The table holds 9 crystals of space group R-3m with their c-axis phonon-limited resistivity at 300 K, Drude plasma energy, electron–phonon coupling constant and mean nearest-neighbour distance, all calculated with r2SCAN using the unnamed code.

| crystal | c-axis phonon-limited resistivity at 300 K (μΩ cm) | Drude plasma energy (eV) | electron–phonon coupling λ | mean nearest-neighbour distance (Å) |
|---|---|---|---|---|
| ZrNiSi4 | 16.14 | 3.287 | 0.246 | 2.3767 |
| Li3Ga2 | 15.23 | 5.705 | 0.367 | 2.6521 |
| NiIr | 9.31 | 7.781 | 0.444 | 2.5681 |
| ScZrN2 | 14.06 | 6.525 | 0.508 | 2.2704 |
| Hf2GaC | 44.69 | 4.600 | 0.317 | 2.4293 |
| ScHfN2 | 10.89 | 6.772 | 0.437 | 2.2476 |
| Hf2InC | 44.14 | 4.280 | 0.193 | 2.4836 |
| ScTiN2 | 14.55 | 5.712 | 0.454 | 2.1561 |
| HfTaC2 | 15.65 | 6.430 | 0.587 | 2.2575 |

On the whole the Drude plasma energy falls as the c-axis phonon-limited resistivity at 300 K rises, with some exceptions. One exception is Hf2GaC: its c-axis phonon-limited resistivity at 300 K is higher than that of ZrNiSi4 (44.69 μΩ cm against 16.14 μΩ cm), yet its Drude plasma energy is higher (4.600 eV against 3.287 eV). The series ScTiN2 14.55 μΩ cm, ScZrN2 14.06 μΩ cm, ScHfN2 10.89 μΩ cm shows the c-axis phonon-limited resistivity at 300 K going down with each step down the group. Hf2GaC has the highest c-axis phonon-limited resistivity at 300 K in the table (44.69 μΩ cm), and NiIr has the lowest c-axis phonon-limited resistivity at 300 K (9.31 μΩ cm). Mean c-axis phonon-limited resistivity at 300 K: 34.83 μΩ cm over the 3 crystals that contain carbon, 13.36 μΩ cm over all others.